**Computed minimum direct gaps of crystals that contain selenium**

The values of minimum direct gaps below were calculated, not measured. They cover 9 crystals that contain selenium and were obtained with PBE+D3(BJ) in SIESTA 5.4.2. Structure relaxation was done separately, with r2SCAN+D3(BJ). The mean atomic mass column is derived from the formula alone.

```
crystal,structure,minimum direct gap (eV),mean atomic mass (u)
Sb2Te2Se,R3m,0.5,115.54
In4Se3S,Cm,0.6,91.03
In8Se5S3,Cm,0.6,88.10
Ga2In2Se3S,P3m1,0.7,79.76
Sn2SeS3,C2/m,1.2,68.76
Ga8Se5S3,Cm,1.3,65.55
Al3Ga5Se8,P3m1,1.4,66.33
Al8Se5S3,Cm,1.4,44.18
AgBiP2Se6,R-3,1.4,85.26
```

Sorting by the mean atomic mass roughly sorts the crystals by the minimum direct gap in reverse. AgBiP2Se6 and Sn2SeS3 go against the tendency. The mean atomic mass is higher for AgBiP2Se6, at 85.26 u against 68.76 u. Its minimum direct gap is still larger, at 1.4 eV against 1.2 eV. Each step down the group in Al8Se5S3 1.4 eV, Ga8Se5S3 1.3 eV, In8Se5S3 0.6 eV brings a drop in the minimum direct gap.